Films with (010) faces: ionisation energy and band gap

The table below lists the ionisation energy and band gap of 9 films with (010) faces, as calculated with HSE03 in VASP. The structures on which these results rest had been relaxed with PBEsol beforehand.

| crystal | crystal structure | film | ionisation energy (eV) | band gap (eV) |
|---|---|---|---|---|
| GeSnO4(010) | P2_1/c | 7.0 Å | 9.05 | 3.053 |
| HfTiO4(010) | P2_1/m | 7.7 Å | 8.35 | 5.227 |
| Na2SO4(010) | Fddd | 4.9 Å | 7.52 | 5.833 |
| AlH3(010) | Pnnm | 11.0 Å | 6.82 | 3.719 |
| Ta2O5(010) | – | 13 Å, O at the surface | 6.49 | 2.003 |
| SnS(010) | Pnma | 6.0 Å | 5.11 | 0.940 |
| Ge2SnTe3(010) | Cm | 8.5 Å | 4.69 | 0.806 |
| Sc2AlIn3N6(010) | – | 10 Å, N at the surface | 4.32 | 1.060 |
| YScInN3(010) | Imm2 | 4.7 Å | 4.23 | 2.209 |

A general tendency may be observed here: the larger the band gap, the higher, as a rule, the ionisation energy. Consider, as a counterexample, YScInN3(010) and SnS(010). The band gap is 2.209 eV for YScInN3(010) and 0.940 eV for SnS(010), whereas the ionisation energy is 4.23 eV and 5.11 eV, so the ionisation energy of YScInN3(010) is lower despite its larger band gap. A further exception should be recorded. Of Na2SO4(010) and GeSnO4(010), it is Na2SO4(010) that has the larger band gap (5.833 eV, compared with 3.053 eV for GeSnO4(010)). Nevertheless, its ionisation energy is lower, with 7.52 eV for Na2SO4(010) and 9.05 eV for GeSnO4(010). The mean band gap is 4.029 eV among the 4 crystals that contain oxygen and 1.747 eV among the rest. The band gap ranges from 0.806 eV for Ge2SnTe3(010) to 5.833 eV for Na2SO4(010).